The following table contains calculated values: the lattice parameter a and formation energy of 6 crystals of space group Fm-3, obtained with PBEsol in VASP. The column with the mean atomic mass requires no calculation, since it is determined by the formula alone.

\begin{tabular}{lrrr}
\hline
crystal & a (Å) & formation energy (eV/atom) & mean atomic mass (u) \\
\hline
Nb12Bi3Sb & 10.577 & -0.114 & 116.47 \\
Nb12BiSb3 & 10.506 & -0.266 & 105.57 \\
Nb12Al2GaSn & 10.328 & -0.202 & 84.83 \\
V12CdHgGe2 & 9.593 & -0.052 & 66.85 \\
V12Si2GeSn & 9.470 & -0.372 & 53.68 \\
V12FeCoNi2 & 9.200 & -0.198 & 52.72 \\
\hline
\end{tabular}

The lattice parameter a is largest for Nb12Bi3Sb, at 10.577 Å, and smallest for V12FeCoNi2, at 9.200 Å. If the crystals are ranked by lattice parameter a, the ranking by mean atomic mass is reproduced exactly. Of the crystals in the table, 3 contain niobium. Their mean lattice parameter a is 10.470 Å, and that of the others 9.421 Å.